Here the calculated lattice parameter a and density are shown for 7 crystals of the WC type. The values come from r2SCAN calculations carried out in VASP 6.6.1. The mean atomic mass in the table is not a result of the calculations. It follows directly from the chemical formula.

| crystal | a (Å) | density (g/cm³) | mean atomic mass (u) |
|---|---|---|---|
| MoAs | 3.3508 | 8.773 | 85.44 |
| HfN | 3.0766 | 13.521 | 96.25 |
| AuPt | 2.7960 | 19.814 | 196.03 |
| TiTa | 2.9207 | 10.611 | 114.41 |
| ScN | 3.1006 | 4.166 | 29.48 |
| PdRu | 2.7255 | 12.127 | 103.75 |
| InN | 3.2219 | 8.146 | 64.41 |

As a general tendency, the lattice parameter a and the mean atomic mass move in opposite directions: crystals whose lattice parameter a is larger usually have a lower mean atomic mass. One exception is MoAs compared with ScN: its lattice parameter a is larger, 3.3508 Å against 3.1006 Å, but its mean atomic mass of 85.44 u is higher than the 29.48 u of ScN. The largest lattice parameter a in the table belongs to MoAs (3.3508 Å), and the smallest to PdRu (2.7255 Å).